The table lists the lattice parameter b and effective electron mass of 6 crystals of space group Pnnm. All values were calculated with PBE in SIESTA.

| crystal | b (Å) | electron mass (mₑ) |
|---|---|---|
| RuP2 | 5.935 | 0.71 |
| OsSb2 | 6.809 | 0.73 |
| OsP2 | 5.944 | 0.84 |
| CaBr2 | 6.967 | 0.88 |
| CaCl2 | 6.520 | 1.02 |
| FeP2 | 5.652 | 1.25 |

At 1.25 mₑ, the effective electron mass of FeP2 is the largest in the set. At 0.71 mₑ, that of RuP2 is the smallest. No systematic trend links the effective electron mass to the lattice parameter b in this set.